For 12 crystals of space group Fmmm, we calculated the density, volume per atom and minimum optical phonon frequency with MACE-MPA-0, running MACE. Here is what came out. Unlike the other columns, the mean atomic mass comes straight from the formula rather than from the calculations.

```
crystal    density (g/cm³)  volume per atom (Å³)  mean atomic mass (u)  min. optical phonon at Γ (cm⁻¹)
Al2Co3Cu3              7.5                  11.7                    53                            37.44
TiTaN2O                7.8                  11.6                    55                          -319.50
BaCo2CN                5.5                  17.1                    56                           -27.19
AlCuRh                 7.7                  14.0                    64                          -141.56
ScTaFe                 9.4                  16.6                    94                            82.86
AlCuPt                 9.8                  16.1                    95                            38.77
FeNi8Pt7              14.9                  13.2                   118                            60.53
TaReB                 16.9                  12.4                   126                          -108.26
HfTaSi                12.4                  17.3                   129                            70.08
TiW2                  14.3                  16.1                   139                           115.13
NbW2                  15.3                  16.7                   154                           116.60
TaW2                  18.1                  16.8                   183                           116.00
```

As a rough rule here, the higher the mean atomic mass, the higher the minimum optical phonon frequency. Compare AlCuRh with Al2Co3Cu3. The mean atomic mass is higher for AlCuRh (64 u against 53 u), but the minimum optical phonon frequency of AlCuRh is lower (-141.56 cm⁻¹ against 37.44 cm⁻¹). The minimum optical phonon frequency is highest for NbW2 and lowest for TiTaN2O, with values of 116.60 cm⁻¹ and -319.50 cm⁻¹. The 3 crystals that contain tungsten have a mean minimum optical phonon frequency of 115.91 cm⁻¹, compared with -34.09 cm⁻¹ for the rest.

In the table above, a negative frequency stands for an imaginary one. Any imaginary frequency means the structure is not stable in this form.